### Table of defect formation energy and maximum gap near the Fermi level for point defects in crystals that contain thallium

Listed below are 11 point defects in crystals that contain thallium with their defect formation energy and maximum gap near the Fermi level, all calculated with PBEsol using GPAW 26.7.0.

<table>
<tr><th>crystal</th><th>crystal structure</th><th>defect</th><th>defect formation energy (eV)</th><th>max. gap near the Fermi level (eV)</th></tr>
<tr><td>CsTlICl</td><td>P4mm</td><td>Cs-on-Tl antisite, cell of 32 atoms</td><td>−1.771</td><td>2.562</td></tr>
<tr><td>InTlS2</td><td>R-3m</td><td>In-on-Tl antisite, cell of 28 atoms</td><td>0.293</td><td>0.281</td></tr>
<tr><td>Tl3SbS3</td><td>R3m</td><td>S interstitial, cell of 29 atoms</td><td>0.404</td><td>1.043</td></tr>
<tr><td>Al3Tl3SbAs2P3</td><td>P31m</td><td>As-on-Tl antisite (next to 1 As and 3 P), cell of 36 atoms</td><td>0.708</td><td>0.328</td></tr>
<tr><td>RbTlTe</td><td>Pnma</td><td>Tl interstitial, cell of 25 atoms</td><td>1.068</td><td>0.722</td></tr>
<tr><td>TlBiS2</td><td>R-3m</td><td>Tl vacancy, cell of 27 atoms</td><td>1.277</td><td>0.326</td></tr>
<tr><td>TlMo3Te3</td><td>P6_3/m</td><td>Te-on-Mo antisite, cell of 28 atoms</td><td>1.955</td><td>0.218</td></tr>
<tr><td>InTlSe2</td><td>I4/mcm</td><td>Se vacancy, cell of 31 atoms</td><td>1.962</td><td>0.438</td></tr>
<tr><td>ZnTl2GeSe4</td><td>I-42m</td><td>Zn vacancy, cell of 31 atoms</td><td>2.530</td><td>0.228</td></tr>
<tr><td>TlBiTeSe</td><td>R3m</td><td>Bi vacancy, cell of 27 atoms</td><td>2.574</td><td>0.445</td></tr>
<tr><td>LaTlSe2</td><td>R-3m</td><td>Se-on-Tl antisite, cell of 28 atoms</td><td>3.105</td><td>0.996</td></tr>
</table>

The Se-on-Tl antisite in LaTlSe2 has the highest defect formation energy in the set, 3.105 eV, while the Cs-on-Tl antisite in CsTlICl has the lowest defect formation energy, −1.771 eV. No clear trend links the maximum gap near the Fermi level to the defect formation energy here. Only neutral defects are included. Atoms added or removed are exchanged with the pure elements.